**Data for crystals of space group P4_2/mcm: band gaps**

Calculations with PBEsol in GPAW 26.7.0 were performed for 8 crystals of space group P4_2/mcm, and the resulting band gaps are collected in the table below. It should be noted that the mean atomic mass is taken from the formula rather than from the calculations.

```
crystal      band gap (eV)  mean atomic mass (u)
ZrWC                  0.00                    96
GaInTeSe              0.00                    98
BaRu2PbO6             0.00                    64
Cs2TiCu2Se4           1.31                    84
Rb2TiCu2S4            1.60                    53
LaAl2BiO6             2.82                    50
SrHf2PbO6             3.20                    75
KSbF6                 5.24                    34
```

As a rule, the crystals with the larger band gap are those with the lower mean atomic mass. An exception is found in Cs2TiCu2Se4 and BaRu2PbO6: Cs2TiCu2Se4 has the larger band gap of the two (1.31 eV against 0.00 eV), yet its mean atomic mass is higher than that of BaRu2PbO6 (84 u against 64 u).